## Young's modulus, Poisson's ratio and density in a set of crystals that contain selenium

For 15 crystals that contain selenium, the Young's modulus, Poisson's ratio and density given below were calculated with PET-OMat-S+D3(BJ) using UPET. The mean atomic mass needs no calculation beyond the formula itself.

```
crystal              Young's modulus (GPa)  Poisson's ratio  mean atomic mass (u)  density (g/cm³)
Mo4TeSe7 (Cm)                        81.85             0.25                  88.7              7.2
W3MoTe4Se4 (Pm)                      74.87             0.25                 122.8              9.1
Zr2HfSeS5 (P3m1)                     68.59             0.22                  66.7              5.0
Sb2Se3 (R-3m)                        51.22             0.29                  96.1              6.0
In5CuSe4S4 (Cmm2)                    46.13             0.28                  77.3              5.0
Bi3Sb3Te3Se4S2 (P1)                  44.73             0.28                 117.0              6.8
MgAlSe2I (P2/m)                      44.32             0.29                  67.2              4.2
MgCdHg2SeS3 (Pm)                     42.86             0.37                  89.1              5.8
Mg3Zn3Te5Se (P31m)                   40.64             0.34                  82.2              4.6
In3Se2S (Cm)                         40.23             0.26                  89.1              5.2
AlGaIn2Te2Se2 (Pm)                   38.55             0.27                  92.4              5.2
MgMnSe2 (Cm)                         36.76             0.38                  59.3              3.9
Hg4Te3Se (P3m1)                      32.77             0.36                 158.0              7.8
In8Te2Se3S3 (Cm)                     31.93             0.30                  94.2              5.3
Mg8Te7Se (Pmm2)                      28.39             0.38                  72.9              3.8
```

The highest Young's modulus belongs to Mo4TeSe7, at 81.85 GPa. The lowest belongs to Mg8Te7Se, at 28.39 GPa. The Young's modulus and the Poisson's ratio tend to move in opposite directions: a higher Young's modulus usually means a lower Poisson's ratio. Sb2Se3 and In3Se2S go against this tendency: Sb2Se3 has the higher Young's modulus (51.22 GPa against 40.23 GPa), yet its Poisson's ratio, 0.29, is higher than that of In3Se2S, 0.26.